Calculated shear modulus and longitudinal speed of sound for crystals of space group P2_1/m

The table below lists shear modulus and longitudinal speed of sound for 15 crystals of space group P2_1/m. All values were calculated with PET-OMat-S in UPET.

```
crystal	shear modulus (GPa)	longitudinal speed of sound (km/s)
Cu3Ag3Sn2	21.8	3.5
HfNb	28.1	3.7
Ag3PbP7	24.0	3.8
CoNiPd2Pt2	73.2	4.4
NiIrGe2	63.7	4.6
NiPdGe2	44.7	4.7
PdPtSi2	64.7	5.0
Ag3SiP7	33.7	5.0
ZrHfSiGe	71.9	5.2
VMoGe4	90.0	5.8
CoNi2IrSi4	72.6	5.9
Hf2VN3	133.2	6.1
CoPdB2	76.0	6.3
Y2TiMnO6	69.6	6.9
MnCoB2	150.8	8.1
```

MnCoB2 has the highest longitudinal speed of sound in the table, at 8.1 km/s. Cu3Ag3Sn2 has the lowest, at 3.5 km/s. In most cases, a higher shear modulus goes with a higher longitudinal speed of sound. VMoGe4 and Y2TiMnO6 go against this. VMoGe4 has the higher shear modulus (90.0 GPa against 69.6 GPa), yet its longitudinal speed of sound is lower: 5.8 km/s against 6.9 km/s.